**Elastic constant C12, mean nearest-neighbour distance, shear modulus and elastic constant C11 across a set of crystals of two elements**

This table collects calculated values for 9 crystals of two elements. The properties shown are elastic constant C12, mean nearest-neighbour distance, shear modulus and elastic constant C11, and every value comes from LDA calculations in SIESTA.

| crystal | structure | C12 (GPa) | mean nearest-neighbour distance (Å) | shear modulus (GPa) | C11 (GPa) |
|---|---|---|---|---|---|
| CuCl | zinc blende | 67.73 | 2.2720 | 9 | 77.5 |
| Hf3N4 | I-43d | 129.01 | 2.0291 | 17 | 133.4 |
| CaTe | rock salt | 14.80 | 3.1163 | 28 | 106.4 |
| SnSb | rock salt | 20.50 | 3.0378 | 31 | 148.1 |
| AuPd | P4/mmm | 160.00 | 2.7649 | 42 | 254.5 |
| YAs | rock salt | 25.18 | 2.8538 | 59 | 218.7 |
| PtS2 | CdI2 type | 81.76 | 2.3823 | 62 | 264.4 |
| NbGe | rock salt | 50.42 | 2.5918 | 65 | 404.9 |
| YP | rock salt | 26.54 | 2.7803 | 66 | 236.7 |

In this table, a larger mean nearest-neighbour distance mostly comes with a lower elastic constant C12. We should read this as a tendency, since not every pair of crystals follows it. We can see an exception when we compare AuPd with CuCl. AuPd has the larger mean nearest-neighbour distance (2.7649 Å against 2.2720 Å), and yet its elastic constant C12 of 160.00 GPa is higher than the 67.73 GPa of CuCl. It is instructive to compare AuPd with YP. Their mean nearest-neighbour distance is almost the same (2.7649 Å and 2.7803 Å), yet the elastic constant C12 is 160.00 GPa for AuPd and 26.54 GPa for YP.